For 15 crystals that contain sodium we tabulate the band gaps. These are computed results, obtained with WC using SIESTA. Note for reference: the atomic positions and cells were relaxed with r2SCAN before these calculations were run. The column of mean atomic masses needs no calculation, since it comes straight from the formula.

```
crystal         structure  mean atomic mass (u)  band gap (eV)
Na5LiC6              Imm2                 16.16            3.4
Na3AlF6             Fm-3m                 20.99            6.2
Na3ScF6             Fm-3m                 22.79            5.9
Na3GaF6             Fm-3m                 25.27            5.6
Na2GeO3            Cmc2_1                 27.77            3.1
NaCoO2               R-3m                 28.48            0.8
Na3InF6             Fm-3m                 29.78            4.9
NaNbN2               R-3m                 35.98            1.0
Na2TaNbO6            Pmm2                 41.58            1.9
NaLaZr2O6            Imm2                 44.03            3.6
NaAuC2N2              R-3                 45.33            1.4
Na3SbTe4             Cmmm                 87.64            0.0
CsNaPdI2Br4         I-4m2                 92.86            0.3
NaLi2Lu3Rh3Sb3       Imm2                102.98            0.4
NaLuRhSb            F-43m                105.66            0.0
```

The mean atomic mass and the band gap tend to move in opposite directions: a higher mean atomic mass mostly goes with a smaller band gap. The trend does not hold for NaLaZr2O6 and NaCoO2. Although the mean atomic mass of NaLaZr2O6 is higher (44.03 u against 28.48 u), its band gap of 3.6 eV is larger than the 0.8 eV of NaCoO2. Na3GaF6 also departs from the pattern when set against Na5LiC6: its mean atomic mass is higher (25.27 u against 16.16 u), yet its band gap is larger (5.6 eV against 3.4 eV). If we separate out the 4 crystals that contain fluorine, their mean band gap comes to 5.7 eV, compared with 1.4 eV for the rest.